Crystals of space group P4/nmm and their density and volume per atom

Below, 6 crystals of space group P4/nmm are listed together with their density and volume per atom. All values were obtained from calculations with PBEsol+D3 in GPAW.

```json
[
  {"crystal": "TiAu", "density (g/cm³)": 12.7, "volume per atom (Å³)": 16.00},
  {"crystal": "PbO", "density (g/cm³)": 9.8, "volume per atom (Å³)": 18.90},
  {"crystal": "TiAg", "density (g/cm³)": 8.1, "volume per atom (Å³)": 15.96},
  {"crystal": "SnO", "density (g/cm³)": 6.8, "volume per atom (Å³)": 16.46},
  {"crystal": "CuO", "density (g/cm³)": 6.0, "volume per atom (Å³)": 11.04},
  {"crystal": "TiSe", "density (g/cm³)": 5.0, "volume per atom (Å³)": 21.12}
]
```

No consistent connection is found here between volume per atom and density. The mean atomic mass, divided by the volume per atom, yields the density. When the mass is expressed in u and the volume in Å³, the result is multiplied by 1.6605 to obtain g/cm³. The density ranges from 5.0 g/cm³ for TiSe to 12.7 g/cm³ for TiAu.